FLEUR calculations at the LDA level provide the minimum direct gaps listed here for 13 crystals that contain oxygen. All calculations start from structures relaxed with rVV10. No calculation is involved in the mean atomic mass, which is taken from the formula.

```
crystal     structure  minimum direct gap (eV)  mean atomic mass (u)
Pb2SO           P-4m2                     0.39                   116
PbAs2Te2O2       R-3m                     0.47                    92
GePbO2         P4/nmm                     1.58                    78
BaSnO2           P4mm                     1.34                    72
WO2               R3m                     1.39                    72
WO2          P6_3/mmc                     1.42                    72
SnO            P4/nmm                     1.96                    67
CdSnO2         P4/nmm                     1.38                    66
PbTiO3           P4mm                     2.59                    61
SrSnO2           P4mm                     1.48                    60
GeSnO2         P4/nmm                     1.88                    56
ZnSnO2           P4mm                     1.85                    54
CaSnO2           P4mm                     1.79                    48
```

Minimum direct gap and mean atomic mass tend to move in opposite directions here: a higher mean atomic mass mostly comes with a smaller minimum direct gap. Compared with CdSnO2, GePbO2 has the higher mean atomic mass (78 u against 66 u), yet its minimum direct gap, at 1.58 eV against 1.38 eV, is larger. Minimum direct gap falls at each step along CaSnO2 1.79 eV, SrSnO2 1.48 eV, BaSnO2 1.34 eV, where one element moves down its group. With almost equal mean atomic mass (61 u for PbTiO3, 60 u for SrSnO2), the two still differ clearly in minimum direct gap: 2.59 eV and 1.48 eV.